Calculated gap between filled and empty levels and distance to the site's neighbours of silicon-doped crystals that contain oxygen

This table covers 11 silicon-doped crystals that contain oxygen. The columns give gap between filled and empty levels and distance to the site's neighbours, calculated with r2SCAN+D3(BJ)-ATM in the unnamed plane-wave code.

| crystal | crystal structure | defect | gap between filled and empty levels (eV) | mean distance to neighbours (Å) |
|---|---|---|---|---|
| Ba3SnO | Pm-3m | Si-doped, cell of 35 atoms | 0.00 | 3.8031 |
| Ba3BPO3 | P6_3/mmc | Si-doped, cell of 48 atoms | 0.00 | 3.4700 |
| CaO | rock salt | Si-doped, cell of 32 atoms | 0.00 | 2.6487 |
| Y2O3 | Ia-3 | Si-doped, cell of 40 atoms | 1.74 | 2.5068 |
| Ba2In2O5 | Ima2 | Si-doped, cell of 36 atoms | 0.00 | 1.9853 |
| NbInO4 | P2/c | Si-doped, cell of 24 atoms | 0.11 | 1.8523 |
| ZnGeO3 | Pnma | Si-doped, cell of 40 atoms | 2.99 | 1.8181 |
| La2MgGeO6 | R-3 | Si-doped, cell of 40 atoms | 4.79 | 1.8052 |
| In2Ge2O7 | C2/m | Si-doped, cell of 33 atoms | 2.96 | 1.6341 |
| Sc2Ge2O7 | C2/m | Si-doped, cell of 33 atoms | 5.09 | 1.6341 |
| Na3InP2O8 | C2/m | Si-doped, cell of 56 atoms | 0.62 | 1.6244 |

The distance to the site's neighbours is largest for Si-doped Ba3SnO (3.8031 Å) and smallest for Si-doped Na3InP2O8 (1.6244 Å). Crystals with a larger distance to the site's neighbours mostly have a smaller gap between filled and empty levels. Si-doped ZnGeO3 and Si-doped Na3InP2O8 break the trend. The distance to the site's neighbours is larger for Si-doped ZnGeO3 (1.8181 Å) than for Si-doped Na3InP2O8 (1.6244 Å). The gap between filled and empty levels is larger for Si-doped ZnGeO3 (2.99 eV) than for Si-doped Na3InP2O8 (0.62 eV). Si-doped Y2O3 and Si-doped NbInO4 form a further exception. Si-doped Y2O3 has the larger distance to the site's neighbours (2.5068 Å, with 1.8523 Å for Si-doped NbInO4). Its gap between filled and empty levels is nevertheless larger (1.74 eV, with 0.11 eV for Si-doped NbInO4).